# Table of formation energy and density for crystals of space group Cm that contain phosphorus

For 12 crystals of space group Cm that contain phosphorus, formation energy and density were computed with PBEsol, using VASP, and are collected below.

| crystal | formation energy (eV/atom) | density (g/cm³) |
|---|---|---|
| AlGa2InP4 | -0.3692 | 3.923 |
| As2PN5 | 0.3178 | 4.914 |
| Al3Ga2InP5N | -0.4261 | 3.640 |
| In4Sb2AsP | -0.1124 | 5.506 |
| Ca2Si2P3Br3 | -0.7228 | 3.162 |
| GaIn3Sb3P | -0.0643 | 5.497 |
| Al2In4AsPN4 | -0.2317 | 5.465 |
| AlGaIn4As5P | -0.2446 | 5.152 |
| In6Sb2As2PN | -0.0180 | 5.782 |
| Al6GaAs6P | -0.4340 | 3.750 |
| Mg2Be4PN3 | -0.7995 | 2.767 |
| Al6SbAs3P2 | -0.4085 | 3.435 |

Crystals with a higher formation energy tend to have a higher density as well, though not in every case. An exception is As2PN5 against In4Sb2AsP. Its formation energy is higher (0.3178 eV/atom against -0.1124 eV/atom), yet its density is lower (4.914 g/cm³ against 5.506 g/cm³). The 7 crystals that contain arsenic have a mean formation energy of -0.1616 eV/atom, against -0.4764 eV/atom for the rest.